## Table of electron–phonon coupling constant, Drude plasma energy and c-axis phonon-limited resistivity at 300 K, crystals that contain nickel

This table holds calculated electron–phonon coupling constant, Drude plasma energy and c-axis phonon-limited resistivity at 300 K for 10 crystals that contain nickel. The calculations used PBEsol as implemented in the unnamed plane-wave code.

| crystal | structure | electron–phonon coupling λ | Drude plasma energy (eV) | c-axis phonon-limited resistivity at 300 K (μΩ cm) |
|---|---|---|---|---|
| In2Ni3Au | P6/mmm | 0.4 | 5.00 | 12.7 |
| NiCu2 | I4/mmm | 0.1 | 6.28 | 3.0 |
| TaNiGe | P6_3mc | 0.3 | 2.72 | 18.2 |
| Al3CoNi2 | P-3m1 | 0.3 | 5.62 | 8.8 |
| NiCuRu2 | P3m1 | 0.4 | 5.56 | 17.0 |
| NiCu3 | P4/mmm | 0.1 | 6.43 | 3.0 |
| AlNiCu | P3m1 | 0.2 | 5.92 | 6.2 |
| AlNi | P4/mmm | 0.3 | 7.19 | 5.5 |
| NiCu | R-3m | 0.1 | 5.43 | 3.4 |
| NiCu3 | P-6m2 | 0.1 | 6.39 | 4.0 |

AlNi has the highest Drude plasma energy in the table (7.19 eV), and TaNiGe has the lowest Drude plasma energy (2.72 eV). Where the c-axis phonon-limited resistivity at 300 K is higher, the Drude plasma energy is usually lower. Compare AlNiCu and NiCu: c-axis phonon-limited resistivity at 300 K 6.2 μΩ cm against 3.4 μΩ cm, Drude plasma energy 5.92 eV against 5.43 eV. Despite the higher c-axis phonon-limited resistivity at 300 K, AlNiCu has the higher Drude plasma energy. AlNi and NiCu2 also go against the tendency. The c-axis phonon-limited resistivity at 300 K of AlNi is higher (5.5 μΩ cm vs. 3.0 μΩ cm), but its Drude plasma energy (7.19 eV) is higher than that of NiCu2 (6.28 eV).